# Table of change in volume per atom and distance to the site's neighbours: point defects in crystals that contain germanium

The change in volume per atom and distance to the site's neighbours of 16 point defects in crystals that contain germanium were computed in GPAW 26.7.0 at the PBEsol level and are listed here.

| crystal | crystal structure | defect | change in volume (%) | mean distance to neighbours (Å) |
|---|---|---|---|---|
| SiGe5 | P3m1 | 10% Ga | 0.1 | 2.4721 |
| Ge7Sn | P3m1 | 14.3% In | 5.0 | 2.6232 |
| SiGeSn2C4 | P-4m2 | Ga-doped, cell of 32 atoms | -1.3 | 2.0684 |
| CdCu2GeSe4 | I-42m | 6.25% As | -0.1 | 2.4181 |
| GeO2 | rutile | 12.5% In | 5.0 | 2.0782 |
| Si2Ge2SnC | P3m1 | 25% Ga | 0.8 | 2.4502 |
| Si7Ge | Amm2 | Ga-doped, cell of 32 atoms | 0.2 | 2.4098 |
| SiGe | P3m1 | Al-doped, cell of 48 atoms | 0.4 | 2.4557 |
| Si3Ge | R3m | Ga-doped, cell of 48 atoms | 0.1 | 2.3995 |
| Ge3N4 | P31c | C-doped, cell of 28 atoms | 0.7 | 1.9114 |
| Si2GeC | Pmn2_1 | 25% Al | 2.3 | 2.0234 |
| W4Si5Ge3 | Amm2 | 5% Al | 0.3 | 2.6629 |
| SiGe2Sn | P-4m2 | In-doped, cell of 32 atoms | -0.2 | 2.5795 |
| Si7Ge5 | Cm | In-doped, cell of 24 atoms | 1.9 | 2.5245 |
| Si7Ge9 | P3m1 | As-doped, cell of 48 atoms | 0.2 | 2.4584 |
| SrPtGe3 | I4mm | 11.1% Ca | -0.3 | 3.3848 |

- SrPtGe3 with 11.1% Ca has the largest distance to the site's neighbours, 3.3848 Å, while C-doped Ge3N4 has the smallest, 1.9114 Å.
- Sorting by the change in volume per atom leaves the distance to the site's neighbours without a clear pattern.
- A mean distance to the site's neighbours of 2.1807 Å holds for the 3 crystals that contain carbon. The remaining ones average 2.4906 Å.